# Crystals that contain antimony: elastic constant C33, Debye temperature, elastic constant C13 and volume per atom

For 6 crystals that contain antimony, elastic constant C33, Debye temperature, elastic constant C13 and volume per atom were computed with CP2K at the LDA level and are collected below. Compared with measurements, LDA usually gives slightly smaller volumes and therefore slightly higher densities.

| crystal | structure | C33 (GPa) | elastic Debye temperature (K) | C13 (GPa) | volume per atom (Å³) |
|---|---|---|---|---|---|
| ZrTiCo2Sb2 | P-4m2 | 304.34 | 413 | 90.0 | 17.00 |
| GaIn2SbP2 | P3m1 | 125.83 | 287 | 34.7 | 25.82 |
| In4SbAsP2 | P-42m | 85.33 | 249 | 47.6 | 27.67 |
| AlIn2Sb2As | P3m1 | 101.06 | 237 | 29.9 | 29.80 |
| InSbAsN | P3m1 | 139.82 | 229 | 41.3 | 22.08 |
| GaIn2Sb3 | P3m1 | 94.07 | 217 | 27.8 | 31.78 |

Volumes per atom range from 17.00 Å³ for ZrTiCo2Sb2 to 31.78 Å³ for GaIn2Sb3. A larger volume per atom mostly goes with a lower elastic constant C13, though not in every case. This does not hold for In4SbAsP2 and GaIn2SbP2: In4SbAsP2 has the larger volume per atom (27.67 Å³ against 25.82 Å³), but its elastic constant C13 is higher (47.6 GPa against 34.7 GPa).